Computed band gap and volume per atom of crystals that contain oxygen

The table lists the band gap and volume per atom of 9 crystals that contain oxygen, calculated with PBEsol in Quantum ESPRESSO.

```
crystal     structure  band gap (eV)  volume per atom (Å³)
CaMgO2           R-3m           4.34                 11.43
ScTaO4            P-1           3.41                 10.78
Zr3HfO8          Pmmm           3.38                 10.79
MgNbVO6            Cm           2.55                 11.59
K2Sr3La2O7       Immm           2.13                 18.10
PtO          P4_2/mmc           0.00                 12.66
Ti3NbO8          Pmm2           0.00                 17.29
Mg3NiO4         Pm-3m           0.00                  9.10
Zr2NbO6         P-3m1           0.00                 10.59
```

The volume per atom spans from 9.10 Å³ for Mg3NiO4 to 18.10 Å³ for K2Sr3La2O7. No systematic trend connects the band gap with the volume per atom in the table. For the 3 crystals that contain magnesium, the mean volume per atom is 10.71 Å³. The remaining crystals average 13.37 Å³.

Compared with measurement, band gaps from PBEsol are usually too small.